Computed transverse speed of sound, Grüneisen parameter and mean nearest-neighbour distance across crystals that contain selenium

Calculated transverse speed of sound, Grüneisen parameter and mean nearest-neighbour distance for 7 crystals that contain selenium (PBEsol, VASP).

\begin{tabular}{lrrrr}
\hline
crystal & structure & transverse speed of sound (km/s) & Grüneisen parameter at 300 K & mean nearest-neighbour distance (Å) \\
\hline
Li8Se3S & Pm-3m & 3.27 & 1.214 & 2.513 \\
CaSe & rock salt & 2.98 & 1.465 & 2.938 \\
K4Li4Se3S & I4mm & 2.49 & 1.359 & 2.789 \\
MgZn3Se4 & P-43m & 2.23 & 0.688 & 2.463 \\
SnPb2Se3 & P-3m1 & 2.00 & 2.173 & 3.009 \\
ZnCd3Se4 & P-43m & 1.80 & 0.560 & 2.525 \\
Cd4Te3Se & Cm & 1.54 & 0.370 & 2.728 \\
\hline
\end{tabular}

The largest mean nearest-neighbour distance in the table is that of SnPb2Se3 (3.009 Å), the smallest that of MgZn3Se4 (2.463 Å). The Grüneisen parameter broadly follows the mean nearest-neighbour distance: a larger mean nearest-neighbour distance usually comes with a larger Grüneisen parameter. Against the trend, Cd4Te3Se has a Grüneisen parameter of 0.370, smaller than the 1.214 of Li8Se3S, even though its mean nearest-neighbour distance of 2.728 Å is larger than the 2.513 Å of Li8Se3S.